Results for crystals that contain aluminium: volume per atom, density and formation energy

This page gives calculated volume per atom, density and formation energy for 9 crystals that contain aluminium. The calculations were done in SIESTA 5.4.2 at the PBE+D3 level.

```
crystal	volume per atom (Å³)	density (g/cm³)	formation energy (eV/atom)
Al2S3 (R-3c)	17.473	2.854	-1.199
AlInP6O18 (P1)	12.355	3.182	-2.153
Al3As2P (Cmc2_1)	22.592	3.207	-0.543
MgAl2O4 (spinel)	9.720	3.472	-3.079
Al2TeSe (R3m)	28.604	3.781	-0.529
MgZnAl4O8 (F-43m)	9.698	3.982	-2.911
AlGaSbP (P3m1)	25.035	4.136	-0.285
AlGa4As4N (I-4m2)	20.847	4.935	-0.293
AlGaIn2As4 (Cm)	26.258	4.949	-0.318
```

On the whole, the formation energy and the volume per atom go up together: a higher formation energy tends to come with a larger volume per atom. AlGaSbP and Al2TeSe go the other way. Although the formation energy of AlGaSbP (-0.285 eV/atom) is higher than that of Al2TeSe (-0.529 eV/atom), the volume per atom of AlGaSbP (25.035 Å³) is smaller than that of Al2TeSe (28.604 Å³). The mean formation energy is -2.714 eV/atom for the 3 crystals that contain oxygen and -0.528 eV/atom for all other crystals in the table. These results don't settle whether each crystal can be made. Some of them have only ever existed on paper.